The table holds 10 nitrogen-doped crystals that contain oxygen with their density of states near the Fermi level and substitution energy, all calculated with PBEsol using VASP 6.6.1.

```
crystal	crystal structure	defect	DOS within 0.4 eV of the Fermi level (states/eV per atom)	substitution energy (eV)
ReWO6	Pmma	N-doped, cell of 32 atoms	0.141	4.1
Y2BiO2	I4/mmm	N-doped, −0.75% biaxial strain in the (001) plane, cell of 25 atoms	0.138	4.1
NbVIr2O8	Pmmm	N-doped, cell of 24 atoms	0.453	2.8
LaO	rock salt	N-doped, cell of 32 atoms	0.446	2.7
KLaTa2O6	P4/mmm	N-doped, cell of 30 atoms	0.265	2.3
LaTi2BiO6	R32	N-doped, cell of 30 atoms	0.425	2.2
IrRuO4	Cmmm	N-doped, −1.5% biaxial strain in the (100) plane, cell of 24 atoms	0.481	2.0
RuWO4	P-42_1m	N-doped, cell of 24 atoms	0.277	1.9
RhIr3O8	Cmmm	N-doped, cell of 24 atoms	0.458	1.8
CsO2	I4/mmm	N-doped, −2% biaxial strain in the (001) plane, cell of 24 atoms	1.265	1.2
```

The density of states near the Fermi level and the substitution energy tend to move in opposite directions in this table, although a few rows break the pattern. N-doped NbVIr2O8 and N-doped RuWO4 do not fit the trend: density of states near the Fermi level 0.453 states/eV per atom against 0.277 states/eV per atom, yet substitution energy 2.8 eV against 1.9 eV, so the substitution energy of N-doped NbVIr2O8 is higher. I get the lowest density of states near the Fermi level for N-doped Y2BiO2 (0.138 states/eV per atom) and the highest density of states near the Fermi level for N-doped CsO2 (1.265 states/eV per atom). The defects here are neutral. Their energies refer to exchanging atoms with the pure elements.